For this entry we calculated the minimum direct gaps of 14 crystals of space group R-3, using G0W0@PBEsol as implemented in VASP 6.6.1. The atomic positions and cell shapes used here were obtained earlier with PBEsol. We list the mean atomic mass for reference only, since it comes from the formula and not from the calculations.

| crystal | mean atomic mass (u) | minimum direct gap (eV) |
|---|---|---|
| LiPF6 | 19.0 | 13.0 |
| Al2O3 | 20.4 | 8.5 |
| CaZnC2O6 | 22.5 | 7.9 |
| CsBrF6 | 40.9 | 7.1 |
| AlGaO3 | 28.9 | 6.5 |
| MgGeO3 | 29.0 | 6.4 |
| Ba2LaSbO6 | 63.1 | 6.0 |
| MgTiO3 | 24.0 | 5.8 |
| LaMg2SbO6 | 40.5 | 5.7 |
| Ba2LaTaO6 | 69.1 | 5.3 |
| MgSnO3 | 38.2 | 4.7 |
| LaZn2SbO6 | 48.7 | 4.6 |
| SiGe3O8 | 31.2 | 3.4 |
| LaCd2SbO6 | 58.1 | 3.3 |

There is a rough trend in the table: a higher mean atomic mass mostly comes with a smaller minimum direct gap. For Ba2LaSbO6 and SiGe3O8 the rule breaks down. The mean atomic mass is 63.1 u for Ba2LaSbO6 and 31.2 u for SiGe3O8, while the minimum direct gap is 6.0 eV for Ba2LaSbO6 and 3.4 eV for SiGe3O8, so the minimum direct gap of Ba2LaSbO6 is larger. No crystal in the table has a minimum direct gap above that of LiPF6 (13.0 eV) or below that of LaCd2SbO6 (3.3 eV).